The table lists the densities of states near the Fermi level of 18 crystals of three elements, calculated with revPBE in SIESTA. All structures used here had previously been relaxed with PBEsol. The mean atomic mass follows from the formula alone and does not come from the calculations.

```
crystal	DOS within 0.2 eV of the Fermi level (states/eV per atom)	mean atomic mass (u)
Si4GeC3 (Cm)	0.14	28
CoNiSi4 (R-3m)	0.18	38
Zr2AlN3 (I4/mmm)	0.20	42
Al2CoNi (Pmc2_1)	0.66	43
TiMoN2 (P6_3/mmc)	0.59	43
VCr5Co4 (P4/mmm)	0.87	55
Mg2ZnPd (P4/mmm)	0.30	55
Fe4CoNi3 (P4mm)	0.96	57
Mn3Co4Ni (Amm2)	1.61	57
SrNi2As2 (I4/mmm)	0.54	71
SrSnP (P4/nmm)	0.26	79
ZrHfSi2 (Pmmn)	0.42	81
Ni3Ag3Sn2 (P4mm)	0.62	92
Hf4CN3 (R-3m)	0.26	96
HfCuGe (I4/mmm)	0.27	105
YZnPt (I4mm)	0.44	116
TaBiSe4 (Cmmm)	0.22	118
InAgAu (P6_3/mmc)	0.22	140
```

In this table, the mean atomic mass and the density of states near the Fermi level show no clear relation to each other. On average, the density of states near the Fermi level is 0.86 states/eV per atom for the 5 crystals that contain cobalt and 0.34 states/eV per atom for the rest. The density of states near the Fermi level ranges from 0.14 states/eV per atom for Si4GeC3 to 1.61 states/eV per atom for Mn3Co4Ni.